Density of states near the Fermi level and work function of films with (001) faces

This table records the calculated density of states near the Fermi level and work function for 11 films with (001) faces. All calculations were done with r2SCAN+SOC in the unnamed plane-wave code. Before these calculations, the structures were relaxed with PBE.

\begin{tabular}{lrrrr}
\hline
crystal & crystal structure & film & DOS within 0.2 eV of the Fermi level (states/eV per atom) & work function (eV) \\
\hline
Cu2Sb(001) & P4/nmm & 12.3 Å & 0.374 & 4.66 \\
HfTiN2(001) & Pmmn & 18.7 Å & 0.455 & 3.69 \\
Au2Pd(001) & – & 12 Å, Au at the surface & 0.406 & 5.18 \\
LiAuPd(001) & – & 12 Å, Li at the surface & 0.302 & 2.67 \\
In2Ni3Bi2(001) & C2/m & 10.5 Å & 0.485 & 3.92 \\
TiW2(001) & C2/m & 9.0 Å & 0.895 & 3.26 \\
HfN(001) & rock salt & 18.2 Å & 0.288 & 2.17 \\
Ta2NbGe6(001) & C222 & 6.8 Å & 0.847 & 4.43 \\
W(001) & bcc & 6.4 Å & 1.053 & 4.07 \\
CoWP(001) & Pnma & 10.1 Å & 0.577 & 4.34 \\
CuAuPd(001) & – & 12 Å, Cu at the surface & 0.361 & 4.39 \\
\hline
\end{tabular}

The values did not reveal any clear link between the density of states near the Fermi level and the work function. In this set, the work function was largest for Au2Pd(001), with 5.18 eV, and smallest for HfN(001), with 2.17 eV.